### Table of surface energy, mean nearest-neighbour distance and work function for films that contain molybdenum

Below are the surface energy, mean nearest-neighbour distance and work function for 13 films that contain molybdenum. I obtained every value from LDA calculations run in VASP 6.6.1.

| crystal | crystal structure | film | surface energy (J/m²) | mean nearest-neighbour distance (Å) | work function (eV) |
|---|---|---|---|---|---|
| MoO2(001) | P4_2/mnm | 4.0 Å | 1.93 | 1.91 | 3.7 |
| Ti3MoN2(100) | Imm2 | 6.2 Å | 2.29 | 1.98 | 4.0 |
| ZrMoCN(11-20) | P3m1 | 9.0 Å | 2.93 | 2.10 | 4.0 |
| WMo4(110) | I4/m | 9.9 Å | 3.55 | 2.61 | 4.2 |
| TaMoC2(11-20) | P-6m2 | 7.3 Å | 3.49 | 2.09 | 4.4 |
| WMo2Si6(001) | C222 | 19.6 Å | 2.27 | 2.51 | 4.4 |
| W2MoSi6(001) | C222 | 19.7 Å | 2.32 | 2.51 | 4.5 |
| MoN(10-10) | NiAs type | 10.0 Å | 1.81 | 2.10 | 4.5 |
| IrMo(11-20) | WC type | 8.2 Å | 3.51 | 2.59 | 4.8 |
| TiTaNbMo3(010) | Cmm2 | 9.1 Å | 2.69 | 2.68 | 4.8 |
| NbWMo(010) | Fmm2 | 9.0 Å | 3.12 | 2.69 | 4.8 |
| CaMoS2Cl(100) | I-4m2 | 3.8 Å | 0.83 | 2.32 | 4.9 |
| W3Mo(010) | Cmmm | 8.9 Å | 3.51 | 2.65 | 5.0 |

Broadly, a crystal with a larger work function also has a larger mean nearest-neighbour distance in these results. The trend does not hold for CaMoS2Cl(100) and WMo4(110). Although the work function of CaMoS2Cl(100) is larger (4.9 eV compared with 4.2 eV), its mean nearest-neighbour distance of 2.32 Å is smaller than the 2.61 Å of WMo4(110). The mean work function differs between the two groups, at 4.2 eV for the 3 crystals that contain nitrogen and 4.5 eV for all others.